## Ionisation energy, electron affinity and band gap for a set of films with (11-20) faces

Below are the ionisation energy, electron affinity and band gap of 6 films with (11-20) faces. They come from WC calculations in GPAW. The structures come from an earlier relaxation with HSE06.

```
crystal           crystal structure    film  ionisation energy (eV)  electron affinity (eV)  band gap (eV)
GaBiTeO6(11-20)                P312  10.4 Å                   6.950                     4.8          2.195
MgSnPbSe3(11-20)               P3m1   6.2 Å                   4.631                     4.1          0.491
GaSiO3(11-20)                 P-31m   9.4 Å                   7.324                     4.1          3.253
CsIBr2(11-20)                  R-3m  12.8 Å                   5.911                     4.0          1.936
MgZn2P2(11-20)                P-3m1   3.9 Å                   5.071                     3.6          1.423
AlBPN(11-20)                   P3m1   9.5 Å                   5.064                     3.5          1.572
```

Crystals with a larger band gap tend to have a higher ionisation energy. Compare AlBPN(11-20) with MgZn2P2(11-20). The band gap of AlBPN(11-20) is larger, at 1.572 eV against 1.423 eV. But its ionisation energy is lower, at 5.064 eV against 5.071 eV.